## Ionisation energy, electron affinity and minimum direct gap calculated for films that contain sodium

The values in the table were obtained from HSE06@PBE calculations in GPAW and cover the ionisation energy, electron affinity and minimum direct gap of 13 films that contain sodium. All structures used here had first been relaxed with LDA.

\begin{tabular}{lrrrrr}
\hline
crystal & crystal structure & film & ionisation energy (eV) & electron affinity (eV) & minimum direct gap (eV) \\
\hline
NaLiNb2O6(0001) & – & 9 Å, Na at the surface & 6.023 & 0.50 & 5.692 \\
KNaH2(110) & – & 10 Å, K at the surface & 4.479 & 0.68 & 3.964 \\
NaF(001) & rock salt & 4.5 Å & 8.620 & 0.93 & 7.692 \\
NaCNO(11-20) & R3m & 5.2 Å & 6.920 & 1.21 & 5.714 \\
Na2SO4(010) & Fddd & 11.9 Å & 7.853 & 1.49 & 6.365 \\
KNa2TlH4(110) & – & 10 Å, Tl at the surface & 3.797 & 1.61 & 2.190 \\
Na4Br2O(001) & I4/mmm & 21.8 Å & 5.417 & 1.65 & 3.762 \\
Na2BrCl(11-20) & R-3m & 11.9 Å & 6.934 & 1.68 & 5.257 \\
Na2S(110) & antifluorite & 11.3 Å & 5.327 & 2.06 & 3.408 \\
NaYAsBr(11-20) & R3m & 8.2 Å & 4.638 & 2.28 & 2.357 \\
NaSnP(11-20) & P6\_3mc & 5.8 Å & 4.563 & 3.11 & 1.602 \\
NaNbO3(11-20) & R3c & 10.8 Å & 7.716 & 3.17 & 4.562 \\
NaAg2SbS4(100) & I-42m & 9.1 Å & 6.064 & 4.02 & 2.267 \\
\hline
\end{tabular}

The minimum direct gap and the ionisation energy mostly rose together: crystals with a larger minimum direct gap generally showed a higher ionisation energy. KNaH2(110) did not follow this tendency. Its minimum direct gap was larger than that of NaAg2SbS4(100) (3.964 eV against 2.267 eV), yet its ionisation energy was lower, at 4.479 eV against 6.064 eV. The ionisation energy ranged from 3.797 eV for KNa2TlH4(110) to 8.620 eV for NaF(001), so these two crystals had the lowest and the highest ionisation energy in the set.